# Table of volume per atom and density for crystals that contain rubidium

The table lists volume per atom and density for 12 crystals that contain rubidium, calculated with MACE-MPA-0 in MACE. The mean atomic mass column comes from the formula, not from the calculations.

```
crystal,structure,volume per atom (Å³),density (g/cm³),mean atomic mass (u)
RbGaSiO4,P6_3,16.20,3.62,35
RbTiCuPN,Pmm2,20.82,3.86,48
RbLiTe2,P6_3/mmc,39.27,3.67,87
RbK2AuO,P4/mmm,30.93,4.04,75
Rb2K2Br2O,I4/mmm,34.44,2.93,61
CsRbK2Nb4O12,I4/mmm,13.77,5.19,43
CsRbAg2F6,I422,18.07,5.04,55
RbK3Te4Se,Ima2,45.37,3.22,88
Rb2KInF6,Fm-3m,20.13,3.62,44
Rb3NbO8,I-42m,17.72,3.73,40
CsRb,CsCl type,96.13,1.89,109
Rb3KPd6Te8,C2,31.71,5.69,109
```

On the whole, volume per atom follows mean atomic mass: the higher the mean atomic mass, the larger the volume per atom, with exceptions. Rb3KPd6Te8 and RbLiTe2 go against this: Rb3KPd6Te8 has the higher mean atomic mass (109 u against 87 u) but the smaller volume per atom (31.71 Å³ against 39.27 Å³). The volume per atom of CsRb, 96.13 Å³, is the largest in the table. That of CsRbK2Nb4O12, 13.77 Å³, is the smallest.